### Calculated substitution energy, change in volume per atom and distance to the site's neighbours of lead-doped crystals

This table contains 9 lead-doped crystals. Their substitution energy, change in volume per atom and distance to the site's neighbours were computed in CP2K with PBEsol.

| crystal | crystal structure | defect | substitution energy (eV) | change in volume (%) | mean distance to neighbours (Å) |
|---|---|---|---|---|---|
| GaInTe2 | I4/mcm | Pb-doped, cell of 32 atoms | 0.1 | 0.18 | 3.4927 |
| SnSe | rock salt | Pb-doped, cell of 32 atoms | −0.1 | 0.49 | 3.0459 |
| Ba4Bi3 | I-43d | Pb-doped, cell of 28 atoms | 1.1 | 0.22 | 3.8023 |
| AlBSb2 | R3m | Pb-doped, cell of 28 atoms | 1.6 | 2.22 | 2.8543 |
| SrF2 | I4/mmm | Pb-doped, −2.25% biaxial strain in the (001) plane, cell of 24 atoms | 4.7 | 0.77 | 2.5328 |
| Ba2NaLiH6 | Fm-3m | Pb-doped, cell of 40 atoms | 3.6 | 4.66 | 2.2659 |
| CaSb2 | Cmcm | Pb-doped, cell of 24 atoms | 0.3 | 0.68 | 3.2279 |
| InMo3Te3 | P6_3/m | Pb-doped, cell of 28 atoms | 0.5 | −0.47 | 3.5029 |
| InNi3Sn2 | P6/mmm | Pb-doped, cell of 36 atoms | 0.9 | 0.67 | 2.6864 |

The lowest substitution energy was calculated for Pb-doped SnSe and the highest for Pb-doped SrF2, with values of −0.1 eV and 4.7 eV respectively. Where the change in volume per atom is larger, the substitution energy is mostly higher too. An exception is found in Pb-doped SnSe and Pb-doped InMo3Te3: the change in volume per atom of Pb-doped SnSe is larger (0.49 % against −0.47 %), yet its substitution energy is lower (−0.1 eV against 0.5 eV). Only neutral defects are treated, and the energies are stated for exchange of atoms with the pure elements.